Calculations with MS2 in VASP supply the band gaps of 13 crystals that contain tellurium, which the following table sets side by side. Before these calculations, r2SCAN+rVV10 relaxes the crystal structures. The mean atomic mass is simple arithmetic on the formula, not an output of the calculations.

```
crystal      structure  mean atomic mass (u)  band gap (eV)
Pb4TeSe2S           Pm                 143.3           0.40
GeBiSbTe4          R3m                 130.5           0.52
Ge3Bi2Te6          R3m                 127.4           0.00
WMo3Te8           Imm2                 124.4           0.87
Ge2SnSb2Te6        R3m                 115.7           0.00
Ge2Sb2Te5        P-3m1                 114.1           0.00
WMo3Te6S2         Imm2                 108.5           0.59
Sn4TeSe2S           Pm                  99.1           0.49
ZrHfTe2S2         P2/m                  98.2           0.00
SiPbTeC            R3m                  93.7           0.31
Te2C              Pa-3                  89.1           1.31
V2TeI2O           P4mm                  83.2           0.00
Ge4TeSe2S           Pm                  76.0           0.81
```

We find no obvious pattern linking the mean atomic mass to the band gap across the table.